The table lists distance to the site's neighbours and density of states near the Fermi level for 9 point defects in crystals that contain cadmium, calculated with r2SCAN in VASP 6.6.1.

```
crystal    crystal structure                      defect  mean distance to neighbours (Å)  DOS within 0.4 eV of the Fermi level (states/eV per atom)
Na5Cd2As3             I4/mmm                      10% Ba                            3.390                                                       0.16
SrCd               CsCl type                    12.5% Zr                            3.097                                                       0.65
CaCdAu2              Heusler  Zn-doped, cell of 32 atoms                            3.036                                                       0.36
Mg4CdAg5              P4/mmm                    12.5% In                            2.898                                                       0.25
Zn5Cd                  P-6m2  In-doped, cell of 24 atoms                            2.865                                                       0.28
Cd2SnSe2S               P3m1                      25% Ga                            2.794                                                       0.19
CdSnSe2               P4/mmm  Al-doped, cell of 32 atoms                            2.687                                                       0.16
CdO                rock salt                     3.7% As                            2.567                                                       0.13
CaCd3O4               P4/mmm                    8.33% Sb                            2.343                                                       0.06
```

The table shows a tendency for density of states near the Fermi level to follow distance to the site's neighbours. Crystals with a larger distance to the site's neighbours mostly have a higher density of states near the Fermi level. Na5Cd2As3 with 10% Ba and In-doped Zn5Cd go against this tendency. Na5Cd2As3 with 10% Ba has the larger distance to the site's neighbours (3.390 Å against 2.865 Å), yet its density of states near the Fermi level is lower: 0.16 states/eV per atom against 0.28 states/eV per atom. Na5Cd2As3 with 10% Ba has the largest distance to the site's neighbours, 3.390 Å. CaCd3O4 with 8.33% Sb has the smallest, 2.343 Å.